## Crystals that contain lithium: minimum direct gaps

For 9 crystals that contain lithium we calculated the minimum direct gaps with mBJ, running VASP, and the results are summarised below. The geometries used here come from an earlier relaxation with LDA. The mean atomic mass column is derived from the formula and is not a result of the runs.

```
crystal     structure  mean atomic mass (u)  minimum direct gap (eV)
LiNO3            R-3c                  13.8                    5.399
LiGaO2         Pna2_1                  27.2                    5.718
LiGaO2           R-3m                  27.2                    6.678
Li2TaVO6           R3                  34.2                    3.214
Li2TaNbO6          R3                  38.4                    4.493
NaLiTaNbO6         R3                  40.0                    4.208
LiTaNbAgO6         R3                  48.5                    2.118
LiAgS            Cmcm                  49.0                    2.408
LiAlTe2          R-3m                  72.3                    1.135
```

On the whole, the mean atomic mass is lower where the minimum direct gap is larger. One exception is LiGaO2 (R-3m), whose minimum direct gap of 6.678 eV is larger than the 5.399 eV of LiNO3, whilst its mean atomic mass, 27.2 u, is higher than 13.8 u. LiGaO2 (R-3m) has the largest minimum direct gap in the table (6.678 eV), and LiAlTe2 the smallest minimum direct gap (1.135 eV).